We calculated the density and mean nearest-neighbour distance of 15 crystals of space group Pm with PBEsol, using VASP 6.6.1, and collected the results in the table below. The mean atomic mass column is derived from the formula alone and is not part of the computed results.

```
crystal	mean atomic mass (u)	density (g/cm³)	mean nearest-neighbour distance (Å)
TaNbP2	83.95	7.9	2.4188
SiGe5SnC5	47.50	5.7	1.9298
BiSbP2O8	43.39	5.4	1.6424
CoNi2Cu3Sn2	75.55	9.7	2.5656
CoNiSiGe	54.59	7.4	2.2823
Si4Ge2SnC	48.54	4.2	2.1803
Hf2Nb2Si3Ge	87.46	9.0	2.5293
Fe3CoSe2S2	56.07	7.1	2.1957
Zn2Cd2Te2SeS	90.23	5.5	2.5263
TiPd2IrSi4	70.66	8.3	2.4607
AlIn3SbAsP2	78.76	4.9	2.5318
PtIr3Si2Ge2	121.65	13.5	2.4286
Ge3PbTe4	116.94	6.9	2.8624
Si5SnC6	27.60	4.1	1.8979
In4Sb2AsP	101.09	5.5	2.6446
```

The mean nearest-neighbour distance is largest for Ge3PbTe4 (2.8624 Å) and smallest for BiSbP2O8 (1.6424 Å). Crystals with a higher mean atomic mass tend to have a larger mean nearest-neighbour distance as well, though not in every case. The trend does not hold for PtIr3Si2Ge2 and CoNi2Cu3Sn2. The mean atomic mass is 121.65 u for PtIr3Si2Ge2 and 75.55 u for CoNi2Cu3Sn2, while the mean nearest-neighbour distance is 2.4286 Å for PtIr3Si2Ge2, which is smaller than the 2.5656 Å of CoNi2Cu3Sn2.